The table below lists the mean nearest-neighbour distance, maximum zone-centre phonon frequency without LO shift, formation energy and minimum optical phonon frequency of 9 crystals of four elements, all of which were calculated with MACE-MPA-0 in MACE 0.3.16.

| crystal | mean nearest-neighbour distance (Å) | max. phonon at Γ, no LO shift (cm⁻¹) | formation energy (eV/atom) | min. optical phonon at Γ (cm⁻¹) |
|---|---|---|---|---|
| BaZrCuO4 (I4mm) | 2.1169 | 583.0 | -2.37 | -81.71 |
| Sr2HfNbO6 (I4/m) | 2.1812 | 695.0 | -3.20 | -61.03 |
| TaNb3P3C (R3m) | 2.3976 | 501.5 | -0.59 | 46.64 |
| Zr2HfPb3S9 (P3m1) | 2.5800 | 383.2 | -1.01 | -74.29 |
| TiTaSiGe (Pmmm) | 2.6048 | 354.0 | -0.32 | -36.21 |
| TiIrRuGe (P4mm) | 2.6202 | 260.5 | -0.54 | 89.97 |
| KMg4As2P (P4/mmm) | 2.7655 | 286.5 | -0.62 | 30.43 |
| Ge3Sb2Te3Se3 (C2/m) | 2.8258 | 147.6 | -0.13 | -86.34 |
| Ga2In2Te3Se (Pmm2) | 2.9436 | 119.0 | -0.31 | -90.05 |

As a rule, though not without exceptions, the crystals with a larger mean nearest-neighbour distance are those with a lower maximum zone-centre phonon frequency without LO shift. Not all crystals follow the trend, as Sr2HfNbO6 and BaZrCuO4 show. The mean nearest-neighbour distance is larger for Sr2HfNbO6 (2.1812 Å versus 2.1169 Å), but the maximum zone-centre phonon frequency without LO shift of Sr2HfNbO6, 695.0 cm⁻¹, is higher than that of BaZrCuO4, 583.0 cm⁻¹. The mean nearest-neighbour distance spans a range from 2.1169 Å for BaZrCuO4 up to 2.9436 Å for Ga2In2Te3Se.

Negative numbers in the following table of phonon frequencies represent imaginary frequencies. Their presence means that the structure is not stable in the form considered here.